Crystals of space group P4/mmm: density, minimum optical phonon frequency, maximum zone-centre phonon frequency without LO shift and mean nearest-neighbour distance

Below are 10 crystals of space group P4/mmm. For each, density, minimum optical phonon frequency, maximum zone-centre phonon frequency without LO shift and mean nearest-neighbour distance were computed with MACE-MPA-0 in MACE 0.3.16.

```
crystal,density (g/cm³),min. optical phonon at Γ (cm⁻¹),"max. phonon at Γ, no LO shift (cm⁻¹)",mean nearest-neighbour distance (Å)
CsScNb2O7,4.58,-302,868,2.11
ZnSn3O4,5.52,-242,532,2.18
La2HgGeO6,7.76,-237,772,2.14
Ba2Ti3PbO9,6.59,-213,688,2.17
Rh2Pb2O5,9.13,-189,601,2.17
BaNb2O6,5.22,-186,821,2.10
LaSc2S4Br,3.01,11,256,2.60
Ta3Co2Cu,13.86,62,207,2.68
Ba2VSbO6,6.42,83,536,2.19
FeCoIr6,19.00,93,211,2.69
```

Mean nearest-neighbour distance and minimum optical phonon frequency go together, as a rule. A larger mean nearest-neighbour distance mostly comes with a higher minimum optical phonon frequency. One exception is ZnSn3O4. Its mean nearest-neighbour distance is larger than that of BaNb2O6, 2.18 Å against 2.10 Å. Yet its minimum optical phonon frequency is lower, −242 cm⁻¹ against −186 cm⁻¹. Compare ZnSn3O4 (mean nearest-neighbour distance 2.18 Å, minimum optical phonon frequency −242 cm⁻¹) with Ba2VSbO6 (mean nearest-neighbour distance 2.19 Å, minimum optical phonon frequency 83 cm⁻¹). The mean nearest-neighbour distance is nearly equal, the minimum optical phonon frequency is not. The 7 crystals that contain oxygen have a mean minimum optical phonon frequency of −184 cm⁻¹. The others average 55 cm⁻¹. No crystal in the table exceeds FeCoIr6 in minimum optical phonon frequency, at 93 cm⁻¹. None falls below CsScNb2O7, at −302 cm⁻¹.

Negative values in the table mark imaginary frequencies. An imaginary mode means the structure is not stable in this form.